Survey of maximum zone-centre phonon frequency without LO shift, volume per atom and minimum optical phonon frequency in crystals that contain germanium

Calculations with MACE-MPA-0+D3(BJ) in MACE gave the maximum zone-centre phonon frequency without LO shift, volume per atom and minimum optical phonon frequency of the 8 crystals that contain germanium shown below.

| crystal | structure | max. phonon at Γ, no LO shift (cm⁻¹) | volume per atom (Å³) | min. optical phonon at Γ (cm⁻¹) |
|---|---|---|---|---|
| Zr2GeO6 | C222 | 874.3 | 22.80 | -59.95 |
| Zn4Si3GeAs8 | P-4 | 390.9 | 21.78 | 61.06 |
| Rb2Ag2SiGeO6 | C2 | 945.4 | 16.21 | 21.07 |
| Sr2SiGeN4 | I-4 | 847.8 | 13.50 | 129.48 |
| Ge2CO6 | C222 | 1081.0 | 13.22 | -175.83 |
| Ti3GeO8 | Cmmm | 795.4 | 10.23 | 83.75 |
| Mg2TiGeO6 | R3 | 700.6 | 10.11 | 186.64 |
| Si3GeO8 | Cmmm | 917.5 | 8.34 | 211.43 |

- The largest volume per atom in the table belongs to Zr2GeO6 (22.80 Å³), the smallest to Si3GeO8 (8.34 Å³).
- The minimum optical phonon frequency and the volume per atom broadly move in opposite directions across the table.
- An exception is Zn4Si3GeAs8. With a higher minimum optical phonon frequency than Ge2CO6 (61.06 cm⁻¹ and -175.83 cm⁻¹), it has the larger volume per atom (21.78 Å³ and 13.22 Å³).

In the table below, a negative frequency stands for an imaginary one. Any such mode shows that the structure, as given, is not stable.